The table summarizes the volume per atom and formation energy computed for 6 crystals of space group R-3m that contain nitrogen, using the rSCAN method as implemented in VASP. The mean atomic mass is not a calculated result but follows directly from the chemical formula.

```
crystal   mean atomic mass (u)  volume per atom (Å³)  formation energy (eV/atom)
Ba2NCl                      81                 27.65                     -1.5906
RbTaN2                      74                 14.57                     -0.9321
Hf3Ge3N8                    62                 11.67                     -0.9009
NaTaN2                      58                 11.85                     -1.1524
Ge3Sn3N8                    49                 11.56                      0.0370
Si3Ge3N8                    30                  9.08                     -0.6512
```

The volumes per atom range from 9.08 Å³ for Si3Ge3N8 to 27.65 Å³ for Ba2NCl. As a general tendency, crystals whose mean atomic mass is higher also have a larger volume per atom. This tendency is not followed by Hf3Ge3N8 and NaTaN2. Although the mean atomic mass of Hf3Ge3N8 is higher (62 u against 58 u), its volume per atom of 11.67 Å³ is smaller than the 11.85 Å³ of NaTaN2. The 3 crystals that contain germanium show a mean volume per atom of 10.77 Å³, compared with 18.02 Å³ for the remaining ones.